**Fermi velocity and density of states near the Fermi level for a set of crystals of two elements**

The table below lists the Fermi velocity and density of states near the Fermi level of 8 crystals of two elements, calculated with PW91 in Elk 10.4.9. Geometries were taken from a previous relaxation with PBE. The column with the mean atomic mass is derived from the formula, not from the calculated results.

```
crystal             mean atomic mass (u)  mean Fermi velocity (×10⁵ m/s)  DOS within 0.2 eV of the Fermi level (states/eV per atom)
TaAs (zinc blende)                127.94                             2.8                                                       1.23
LaS (rock salt)                    85.48                             6.8                                                       0.59
CrN (WC type)                      33.00                             3.3                                                       0.71
LaTe (rock salt)                  133.25                             6.0                                                       0.74
LaSe (rock salt)                  108.94                             6.4                                                       0.65
ZrAs (rock salt)                   83.07                             7.1                                                       0.52
TiMo2 (Fmmm)                       79.92                             4.5                                                       1.07
NiSi (CsCl type)                   43.39                             6.9                                                       0.32
```

Of all entries, TaAs has the highest density of states near the Fermi level, at 1.23 states/eV per atom, while NiSi has the lowest density of states near the Fermi level, at 0.32 states/eV per atom. A higher Fermi velocity mostly goes together with a lower density of states near the Fermi level in this table.

An exception is found for LaTe and CrN: LaTe has the higher Fermi velocity of the two (6.0 ×10⁵ m/s against 3.3 ×10⁵ m/s), yet its density of states near the Fermi level is higher (0.74 states/eV per atom against 0.71 states/eV per atom). The series LaS 0.59 states/eV per atom, LaSe 0.65 states/eV per atom, LaTe 0.74 states/eV per atom differs only in one element, taken from successive rows of the same group. The density of states near the Fermi level rises steadily along it.